## Computed volume per atom and shear modulus of selected crystals of two elements

Table contents: volume per atom and shear modulus of 11 crystals of two elements, from EAM calculations performed with LAMMPS.

```
crystal  structure  volume per atom (Å³)  shear modulus (GPa)
Ni2Pd        P-6m2                  12.5                   50
TaCu2       P6/mmm                  13.7                   53
Au5Pd3        P4mm                  16.1                   34
Ta8Pt       I4/mmm                  17.9                   64
TaCu5       P6_322                  12.3                   48
TaW4          C2/m                  16.2                  136
AlPt4         I4/m                  15.0                   61
Ag4Pt         R-3m                  16.3                   38
W3Mo5         Cmm2                  15.8                  137
W5Mo2         Fmmm                  15.8                  149
Ti3Mo4        C2/m                  16.4                   79
```

The data give no consistent trend linking volume per atom to shear modulus.